## Calculated formation energy, band gap and mean nearest-neighbour distance across crystals of three elements

The values of formation energy, band gap and mean nearest-neighbour distance in the table come from r2SCAN+rVV10 calculations in the unnamed plane-wave code on 9 crystals of three elements. The formula alone fixes the mean atomic mass, so the calculations do not affect it.

```
crystal           formation energy (eV/atom)  band gap (eV)  mean nearest-neighbour distance (Å)  mean atomic mass (u)
NaCuSe (P4/nmm)                      -0.7097          0.578                                2.667                 55.17
MgZnO2 (P-4m2)                       -2.2640          2.481                                1.963                 30.42
AlGa3O6 (R3)                         -2.4437          4.232                                1.897                 33.21
GeSn6C5 (P3m1)                        0.7125          0.000                                2.217                 70.41
Nb6CoRh (Pm-3)                       -0.1546          0.000                                2.607                 89.91
LaInSb (I4_1md)                      -0.7413          0.000                                3.028                125.16
Co4SiGe3 (Cm)                        -0.1549          0.000                                2.336                 60.21
Y2Cl3F3 (P-6m2)                      -3.1937          4.716                                2.544                 42.64
Sc2GaC2 (I4/mmm)                     -0.5510          0.000                                2.037                 36.73
```

Of all entries, LaInSb has the largest mean nearest-neighbour distance, at 3.028 Å, and AlGa3O6 has the smallest, at 1.897 Å. Where the mean atomic mass is higher, the mean nearest-neighbour distance is usually larger too. GeSn6C5 and NaCuSe run against this tendency: GeSn6C5 has the higher mean atomic mass of the two (70.41 u against 55.17 u), yet its mean nearest-neighbour distance, 2.217 Å, is smaller than that of NaCuSe, 2.667 Å.